### Table of maximum zone-centre phonon frequency without LO shift and formation energy for crystals of space group I4mm

Below are maximum zone-centre phonon frequency without LO shift and formation energy for 15 crystals of space group I4mm. Every value is a calculated result. The calculations used SevenNet-l3i5 and were run in SevenNet.

```
crystal         max. phonon at Γ, no LO shift (cm⁻¹)  formation energy (eV/atom)
HfSnPb2O6                                      758.4                       −1.98
TaNb3Zn2Ge4Sb2                                 296.2                       −0.11
ZrHfNbN3                                       532.6                       −1.51
Fe4Ni3                                         333.8                       −0.03
ScGaInN3                                       601.7                       −0.52
TaNb3Ge4Sb2As2                                 299.1                       −0.35
MnFeNi                                         353.7                       −0.07
SnPbSO2                                        498.2                       −0.87
SrLaAlO4                                       624.9                       −3.16
TiSnPb2O6                                      743.0                       −1.83
ZrHfTiN3                                       585.8                       −1.73
KCeIrO4                                        590.0                       −1.84
Mn2Ag3Pd3                                      209.8                       −0.08
LaTiAgO4                                       671.1                       −2.54
ZrSnPb2O6                                      745.4                       −1.91
```

In this table, a higher formation energy tends to go with a lower maximum zone-centre phonon frequency without LO shift. The tendency has exceptions. Compare ZrSnPb2O6 with SrLaAlO4. The formation energy is −1.91 eV/atom for ZrSnPb2O6 and −3.16 eV/atom for SrLaAlO4, so it is higher for ZrSnPb2O6. The maximum zone-centre phonon frequency without LO shift is 745.4 cm⁻¹ for ZrSnPb2O6 and 624.9 cm⁻¹ for SrLaAlO4, which is higher for ZrSnPb2O6. Another exception is Fe4Ni3 compared with TaNb3Zn2Ge4Sb2. Fe4Ni3 has the higher formation energy, at −0.03 eV/atom against −0.11 eV/atom. Its maximum zone-centre phonon frequency without LO shift is nonetheless higher, at 333.8 cm⁻¹ against 296.2 cm⁻¹. Averaged over the 7 crystals that contain oxygen, the formation energy is −2.02 eV/atom. Averaged over the others, it is −0.55 eV/atom. Going down the group in the series TiSnPb2O6 −1.83 eV/atom, ZrSnPb2O6 −1.91 eV/atom, HfSnPb2O6 −1.98 eV/atom, the formation energy decreases at every step. The formation energy ranges from −3.16 eV/atom for SrLaAlO4 to −0.03 eV/atom for Fe4Ni3.